On the density and mean nearest-neighbour distance of crystals of three elements

The table below lists the density and mean nearest-neighbour distance of 13 crystals of three elements, as they were calculated with PET-OMAD-S+D3(BJ) in UPET. The mean atomic mass listed in the table followed from the formula alone, not from the calculations.

```
crystal,density (g/cm³),mean nearest-neighbour distance (Å),mean atomic mass (u)
TaAgO3 (R-3c),9.5,2.0531,67.4
Mo2Te3Se (P3m1),8.3,2.6344,108.9
TaNb3P4 (C2),8.1,2.4869,72.9
Hg3TeS2 (P3m1),8.1,2.5520,132.2
Bi2SeO5 (Aem2),7.9,1.9440,72.1
MoTeS (P-3m1),7.3,2.4926,85.2
MgWO4 (P2/c),7.0,1.8745,45.4
MgCd5Te6 (P3m1),5.7,2.7702,112.7
SrNiO3 (P6_3mc),5.6,2.0127,38.9
Ga3AsP2 (Imm2),4.7,2.3440,57.7
BaCa2F6 (P-3m1),4.1,2.3503,36.8
ZrSi7C8 (Pm),3.7,1.8848,24.0
Al4As3P (P-43m),3.5,2.3923,45.5
```

Among the crystals of the table, MgCd5Te6 had the largest mean nearest-neighbour distance, at 2.7702 Å, and MgWO4 the smallest, at 1.8745 Å. Crystals with a larger mean nearest-neighbour distance tended to have a higher mean atomic mass as well. One exception was BaCa2F6: its mean nearest-neighbour distance was larger than that of Bi2SeO5 (2.3503 Å against 1.9440 Å), yet its mean atomic mass, 36.8 u, was lower than the 72.1 u of Bi2SeO5.